### Results for crystals that contain arsenic: heat capacity at 300 K, Young's modulus, Debye temperature and longitudinal speed of sound

The table lists the heat capacity at 300 K, Young's modulus, Debye temperature and longitudinal speed of sound of 13 crystals that contain arsenic, which I calculated with PBEsol in VASP.

```
crystal	structure	isobaric heat capacity at 300 K (J/(K·mol of atoms))	Young's modulus (GPa)	elastic Debye temperature (K)	longitudinal speed of sound (km/s)
Rb3As	P6_3/mmc	26	13.04	118	2.38
K4CdAsP	R3m	25	21.27	184	3.37
InAs	wurtzite	24	65.99	234	4.01
Y4Bi3As	Pm-3m	25	95.23	241	3.88
Ca6AsP2I3	C2/m	24	55.50	267	4.26
BaMg2SbAs	C2/m	24	72.65	279	4.35
AlIn2AsP2	I-4m2	23	86.41	314	5.05
Li2ZnCdAs2	P-4m2	23	91.66	337	4.56
ScCuAs2	P4/nmm	24	143.05	382	5.25
Ga2BAs3	P3m1	22	129.93	385	5.36
Li3As	P6_3/mmc	22	73.69	462	5.58
Al4AsP3	P-43m	21	112.45	484	7.22
BAs	zinc blende	17	294.34	677	7.72
```

The Young's modulus ranges from 13.04 GPa for Rb3As to 294.34 GPa for BAs. Crystals with a higher Young's modulus mostly have a higher Debye temperature as well. Compared with Li3As, Y4Bi3As has a higher Young's modulus (95.23 GPa against 73.69 GPa) and still a Debye temperature that is lower (241 K against 462 K).